I computed effective electron mass, band gap and effective hole mass for 7 crystals of three elements with r2SCAN+SOC, using VASP 6.6.1. The results are in the table. The structures were relaxed beforehand with PBEsol.

| crystal | structure | electron mass (mₑ) | band gap (eV) | hole mass (mₑ) |
|---|---|---|---|---|
| ScGaN2 | P3m1 | 0.226 | 2.6 | 2.300 |
| SnSiO3 | R3m | 0.330 | 1.5 | 0.428 |
| ScAl2N3 | P3m1 | 1.146 | 3.4 | 1.780 |
| GdLuO3 | P3m1 | 2.630 | 4.3 | 0.998 |
| CdPbSe2 | P-4m2 | 0.323 | 1.0 | 0.644 |
| B2PN | P-4m2 | 0.283 | 0.6 | 0.307 |
| ZnCdSe2 | P-4m2 | 0.109 | 1.2 | 0.243 |

Of all entries, ScGaN2 has the largest effective hole mass (2.300 mₑ) and ZnCdSe2 the smallest (0.243 mₑ). A larger effective hole mass tends to go with a larger band gap, though not in every case. One exception: ScGaN2 has a larger effective hole mass than GdLuO3, 2.300 mₑ against 0.998 mₑ, but its band gap is smaller, 2.6 eV against 4.3 eV.